We calculated the minimum optical phonon frequency and bulk modulus of 11 crystals of space group R3m with PBE, using GPAW, and the results are listed below.

| crystal | min. optical phonon at Γ (cm⁻¹) | bulk modulus (GPa) |
|---|---|---|
| TiSiC2 | 169 | 180.21 |
| ScInN2 | 108 | 132.52 |
| Al2AsP | 90 | 74.61 |
| Ga2AsP | 68 | 70.17 |
| In2AsP | 48 | 54.72 |
| GaInAs2 | 49 | 54.48 |
| ZnHgSe2 | 33 | 48.54 |
| GaAlSb2 | 46 | 47.93 |
| GaInBiAs | 35 | 41.95 |
| Na2Li2SeS | 83 | 30.80 |
| K4BeAsP | 46 | 17.14 |

Among these crystals, TiSiC2 has the highest bulk modulus (180.21 GPa) and K4BeAsP the lowest (17.14 GPa). If you compare pairs of crystals, the one with the higher bulk modulus mostly also has the higher minimum optical phonon frequency.

Compare In2AsP with Na2Li2SeS: In2AsP has a higher bulk modulus (54.72 GPa versus 30.80 GPa), and still its minimum optical phonon frequency of 48 cm⁻¹ is lower than the 83 cm⁻¹ of Na2Li2SeS. Replacing one element by the next heavier member of its group lowers the bulk modulus at each step: Al2AsP 74.61 GPa, Ga2AsP 70.17 GPa, In2AsP 54.72 GPa.

Calculations of this kind do not tell us whether all of these crystals can actually be made. Some of them exist only on paper.